Calculated effective electron mass and band gap of crystals that contain silicon

The table lists the effective electron mass and band gap of 11 crystals that contain silicon, calculated with RPBE in VASP 6.6.1. Structures come from an earlier relaxation with PBE. Mean atomic masses come directly from the formulas, not from the calculations.

```
crystal	mean atomic mass (u)	electron mass (mₑ)	band gap (eV)
SiPb2O4 (I4/mmm)	72	0.3	1.405
Hf2SiSnO8 (Pmm2)	53	0.9	3.447
Cd4SiGeSn2O12 (R-3)	49	0.2	0.955
ZrHfSiGeO8 (I-4m2)	42	0.8	4.662
SiGe4SnN8 (I-4)	39	0.2	1.461
ZrHf2Si4SnO16 (Immm)	39	0.7	2.171
Si4PbC5 (R3m)	38	0.4	0.448
ZnSiS3 (R3c)	38	0.2	0.428
Si3SnO8 (C2)	28	0.8	3.585
SiGeO4 (P2_1)	27	0.6	4.385
Mg4Ti2SiGeO12 (R3)	24	1.6	3.273
```

The 8 crystals that contain oxygen have a mean effective electron mass of 0.7 mₑ, the others one of 0.3 mₑ. Crystals with a larger band gap mostly have a larger effective electron mass as well. SiGe4SnN8 goes against this tendency. Its band gap is larger than that of Si4PbC5 (1.461 eV against 0.448 eV), yet its effective electron mass is smaller (0.2 mₑ against 0.4 mₑ). Likewise, SiGeO4 has a larger band gap than Mg4Ti2SiGeO12 (4.385 eV against 3.273 eV) but an effective electron mass that is smaller (0.6 mₑ against 1.6 mₑ).